# Calculated net spin moment per atom, formation energy and degree of spin polarisation near the Fermi level for crystals of space group Cm

What follows is a table of 10 crystals of space group Cm with their net spin moment per atom, formation energy and degree of spin polarisation near the Fermi level. None of the values is measured. All were calculated at the rev-vdW-DF2 level using VASP 6.6.1.

| crystal | net moment per atom (μB) | formation energy (eV/atom) | degree of spin polarisation (%) |
|---|---|---|---|
| CrFeCl4 | 1.3 | -0.92 | 52 |
| CuGeO2 | 0.1 | -0.87 | 51 |
| Mn2P2Te3S3 | 0.9 | -0.17 | 46 |
| CrMoN3F3 | 0.1 | -1.04 | 43 |
| CrFeBr4 | 1.3 | -0.71 | 41 |
| FeCuI4 | 0.6 | -0.37 | 38 |
| AlCo | 0.1 | -0.39 | 16 |
| CdNiGe2O4 | 0.2 | -1.05 | 15 |
| CrFeI4 | 1.3 | -0.44 | 14 |
| MnMoAs2Cl2 | 0.4 | -0.41 | 4 |

The degree of spin polarisation near the Fermi level spans from 4 % for MnMoAs2Cl2 up to 52 % for CrFeCl4. If we set the degree of spin polarisation near the Fermi level against the formation energy, no clear pattern emerges for these crystals. With one element exchanged for its heavier group partner each time, the degree of spin polarisation near the Fermi level goes down throughout: CrFeCl4 52 %, CrFeBr4 41 %, CrFeI4 14 %.